## Point defects in crystals that contain cobalt compared by substitution energy, density of states near the Fermi level and maximum atomic spin moment

Below are the substitution energy, density of states near the Fermi level and maximum atomic spin moment of 6 point defects in crystals that contain cobalt. They come from PBEsol calculations in GPAW 26.7.0.

\begin{tabular}{lrrrrr}
\hline
crystal & crystal structure & defect & substitution energy (eV) & DOS within 0.4 eV of the Fermi level (states/eV per atom) & max. spin moment of an atom (μB) \\
\hline
Al9Co7 & Pm-3m & In-doped, cell of 32 atoms & 1.7 & 0.56 & 0.4 \\
Fe9Co7 & Pm-3m & Mn-doped, cell of 32 atoms & 0.5 & 0.75 & 2.7 \\
AlCo & R-3m & Ru-doped, cell of 32 atoms & -0.1 & 0.94 & 0.6 \\
Mn2Co21B6 & Fm-3m & Pt-doped, cell of 29 atoms & 0.2 & 1.15 & 2.4 \\
GaCo3 & P6\_3/mmc & Al-doped, cell of 24 atoms & -0.4 & 1.33 & 1.3 \\
Co2Mo & I4\_1/amd & Ta-doped, −1.2\% biaxial strain in the (001) plane, cell of 24 atoms & -0.8 & 1.55 & 0.5 \\
\hline
\end{tabular}

- For density of states near the Fermi level, Ta-doped Co2Mo stands at the top with 1.55 states/eV per atom. In-doped Al9Co7 stands at the bottom with 0.56 states/eV per atom.
- The substitution energy largely runs against the density of states near the Fermi level. Crystals with a higher density of states near the Fermi level mostly show a lower substitution energy.
- Compare Pt-doped Mn2Co21B6 with Ru-doped AlCo. The density of states near the Fermi level of Pt-doped Mn2Co21B6 is higher, at 1.15 states/eV per atom against 0.94 states/eV per atom. But its substitution energy is higher, at 0.2 eV against -0.1 eV.

All defects are neutral. Their energies refer to atoms exchanged with the pure elements.